A table of elastic constant C33 and lattice parameter a for crystals with the wurtzite structure

We report the elastic constant C33 and lattice parameter a of 7 crystals with the wurtzite structure, calculated at the rev-vdW-DF2 level with CP2K.

```
crystal,C33 (GPa),a (Å)
WN,671,2.90
WC,583,3.10
BP,451,3.20
InN,210,3.59
AlP,175,3.88
AlAs,144,4.04
GeSn,99,4.39
```

The ranking by elastic constant C33 is the inverse of the ranking by lattice parameter a for every entry. The largest lattice parameter a in the table belongs to GeSn (4.39 Å), the smallest to WN (2.90 Å).